Computed values for films with (10-11) faces: work function and density of states near the Fermi level

We look at 8 films with (10-11) faces in this table. The columns hold the work function and density of states near the Fermi level. Every value was calculated with VASP using r2SCAN. Before these calculations, each structure was relaxed with PBEsol.

```
crystal           crystal structure                     film  work function (eV)  DOS within 0.2 eV of the Fermi level (states/eV per atom)
CaSi2(10-11)                   R-3m                   16.1 Å                3.92                                                        0.3
Y(10-11)                        hcp                    8.2 Å                3.19                                                        2.1
Zr2Hf5B14(10-11)                  –  15 Å, Zr at the surface                4.05                                                        0.2
In3Au2Sn(10-11)                R-3m                   12.0 Å                4.21                                                        0.4
Ti3O2(10-11)                   R-3c                    4.2 Å                2.93                                                        0.7
SrAl2Si2(10-11)               P-3m1                    9.7 Å                3.50                                                        0.0
Zr2HfB6(10-11)                    –  13 Å, Hf at the surface                4.33                                                        0.2
FeNi(10-11)                    R-3m                    4.3 Å                4.58                                                        0.9
```

Now compare work function and density of states near the Fermi level. In this table there is no clear relation between them. In this set, FeNi(10-11) has the largest work function: 4.58 eV. Ti3O2(10-11) lies at the other end, with 2.93 eV.